Using PBEsol in VASP, we calculated the density of states near the Fermi level, shear modulus and Poisson's ratio of 9 crystals that contain copper, and the results are listed below.

```
crystal,DOS within 0.2 eV of the Fermi level (states/eV per atom),shear modulus (GPa),Poisson's ratio
In2Cu2Au (P3m1),0.257,37.05,0.342
LiZnCu2 (Heusler),0.288,28.46,0.366
Cu3SbTe4 (I-42m),0.373,18.20,0.356
AlCuIr (half-Heusler),0.450,8.70,0.475
Ti3Co4Cu (R-3m),0.776,39.76,0.408
NbCu (P4/mmm),0.836,58.24,0.355
CoCu (Pmmn),0.875,79.50,0.319
NiCu2Pt (Pmm2),0.987,73.01,0.343
CoNiCu2 (Pmmm),1.198,71.37,0.337
```

- The highest shear modulus in the table belongs to CoCu (79.50 GPa). The lowest shear modulus belongs to AlCuIr (8.70 GPa).
- A higher shear modulus mostly comes with a lower Poisson's ratio in this table, though not in every case.
- Counterexample: Ti3Co4Cu, shear modulus 39.76 GPa, Poisson's ratio 0.408, against Cu3SbTe4, shear modulus 18.20 GPa, Poisson's ratio 0.356. The shear modulus is higher for Ti3Co4Cu, the Poisson's ratio higher.
- On average, the shear modulus is 63.54 GPa for the 3 crystals that contain cobalt, and 37.28 GPa for the others.